Listed below are the work function and mean nearest-neighbour distance of 10 films that contain antimony, each of them calculated at the PBEsol level with the unnamed plane-wave code.

```
crystal         crystal structure                     film  work function (eV)  mean nearest-neighbour distance (Å)
Th2BiSb3(100)                   –   9 Å, Bi at the surface                 4.7                                 3.10
Fe2Sb3P(010)                    –   13 Å, P at the surface                 4.7                                 2.38
BeSnSb2(110)                    –  11 Å, Sb at the surface                 4.6                                 2.52
NiSb2(010)                   Pnnm                    9.4 Å                 4.6                                 2.48
SnSb(100)                       –  15 Å, Sn at the surface                 4.3                                 3.03
Ga5Sb2P3(110)                   –  10 Å, Sb at the surface                 4.1                                 2.37
BaZnPdSb2(110)             P4/nmm                    7.1 Å                 3.9                                 2.83
ThSb(001)                       –  13 Å, Sb at the surface                 3.7                                 3.12
YPtSb(110)           half-Heusler                    9.2 Å                 3.6                                 2.74
Y2Mn2AlSb(010)               Amm2                    7.9 Å                 3.4                                 2.62
```

Th2BiSb3(100) and ThSb(001) share almost the same mean nearest-neighbour distance (3.10 Å as against 3.12 Å), and yet the work function of Th2BiSb3(100), 4.7 eV, stands clearly apart from the 3.7 eV of ThSb(001). For the crystals considered here, knowing the mean nearest-neighbour distance says little about the work function, as no consistent relation between them can be seen.